**Computed substitution energy, distance to the site's neighbours and change in volume per atom of lead-doped crystals**

The table lists the substitution energy, distance to the site's neighbours and change in volume per atom of 11 lead-doped crystals, which we calculate with r2SCAN in the unnamed code.

```
crystal	crystal structure	defect	substitution energy (eV)	mean distance to neighbours (Å)	change in volume (%)
La5Sb3	P6_3/mcm	Pb-doped, cell of 32 atoms	1.21	3.5448	0.516
In3Sb2P	P3m1	Pb-doped, cell of 24 atoms	1.07	2.9250	1.684
Ti3Ga	P6_3/mmc	Pb-doped, cell of 24 atoms	1.11	2.9125	2.377
AlGaIn2Sb4	P3m1	Pb-doped, −2.4% biaxial strain in the (0001) plane, cell of 32 atoms	1.17	2.9072	0.987
Al4Ga2Sb5As	P3m1	Pb-doped, cell of 48 atoms	1.46	2.9061	1.585
SrCuAs	P6_3/mmc	Pb-doped, cell of 24 atoms	1.83	2.7849	4.922
Cu2ZnSnS4	I-42m	Pb-doped, cell of 40 atoms	1.71	2.7815	4.268
CaF2	fluorite	Pb-doped, cell of 48 atoms	5.31	2.4937	1.810
Al2Ga4P5N	C2	Pb-doped, cell of 36 atoms	3.03	2.4587	2.645
InAlN2	I-42d	Pb-doped, cell of 32 atoms	2.48	2.2837	1.526
SiO2	P3_221	Pb-doped, cell of 27 atoms	7.84	2.0259	5.099
```

Pb-doped SiO2 shows the highest substitution energy in the table (7.84 eV), while Pb-doped In3Sb2P shows the lowest (1.07 eV). Crystals with a larger distance to the site's neighbours mostly have a lower substitution energy. Pb-doped La5Sb3 and Pb-doped Ti3Ga run against this tendency: Pb-doped La5Sb3 has the larger distance to the site's neighbours of the two (3.5448 Å against 2.9125 Å), yet its substitution energy, 1.21 eV, is higher than that of Pb-doped Ti3Ga, 1.11 eV. Splitting the table, we find a mean substitution energy of 1.23 eV for the 4 crystals that contain antimony and of 3.33 eV for all others.

Defect energies refer to neutral defects, with atoms exchanged with the pure elements.